This table summarises the volume per atom and lattice parameter c of 6 crystals of the WC type. The values are not measured but were calculated with PET-OMat-S in UPET 0.3.1.

```
crystal  volume per atom (Å³)   c (Å)
AlNi                    12.50  3.8045
CoMo                    13.18  4.1750
NbC                     11.75  2.8940
LiCd                    20.10  4.7956
VC                       9.19  2.6549
LiHg                    20.63  4.2876
```

Crystals with a larger lattice parameter c tend, on the whole, to have a larger volume per atom as well. LiCd departs from this tendency. Its lattice parameter c is larger than that of LiHg (4.7956 Å against 4.2876 Å), yet its volume per atom is smaller (20.10 Å³ against 20.63 Å³). LiCd stands at the upper end of the range, with a lattice parameter c of 4.7956 Å, and VC at the lower end, with 2.6549 Å.